## Table of calculated shear modulus and longitudinal speed of sound for crystals that contain barium

For 9 crystals that contain barium, the shear modulus and longitudinal speed of sound given in the table were obtained from MACE-MPA-0+D3(BJ) calculations performed with MACE. The mean atomic mass given in the table follows from the composition alone and does not depend on the calculations.

```
crystal	structure	mean atomic mass (u)	shear modulus (GPa)	longitudinal speed of sound (km/s)
BaMgMnO3	Imm2	44.1	52.0	5.54
Ba2Sr2Zr3HfO12	P-1	54.7	82.2	6.48
Ba2C2S2IN2Cl	Pm	55.3	9.6	3.50
Ba2TaAlO6	Fm-3m	57.9	101.2	6.37
BaTaSbO6	F-43m	59.6	109.8	6.79
Ba2ScTaO6	P4/mmm	59.7	96.8	6.32
Ba2HfTiO6	P4/mmm	59.7	104.8	6.55
BaZr2PbO6	Pmm2	62.3	69.8	5.91
BaHf2PbO6	Pmm2	79.8	84.1	5.47
```

The shear modulus and the longitudinal speed of sound tend to increase together, so that crystals whose shear modulus is higher mostly show a higher longitudinal speed of sound. Not all pairs follow the trend. For Ba2ScTaO6, the shear modulus is higher than for Ba2Sr2Zr3HfO12 (96.8 GPa against 82.2 GPa), while the longitudinal speed of sound of Ba2ScTaO6 (6.32 km/s) is lower than that of Ba2Sr2Zr3HfO12 (6.48 km/s).

An additional exception appears for BaHf2PbO6 and BaZr2PbO6, where the higher shear modulus belongs to BaHf2PbO6 (84.1 GPa, as opposed to 69.8 GPa) even though the longitudinal speed of sound of BaHf2PbO6 is lower (5.47 km/s compared with 5.91 km/s). The highest longitudinal speed of sound in the table is found for BaTaSbO6, at 6.79 km/s, and the lowest for Ba2C2S2IN2Cl, at 3.50 km/s.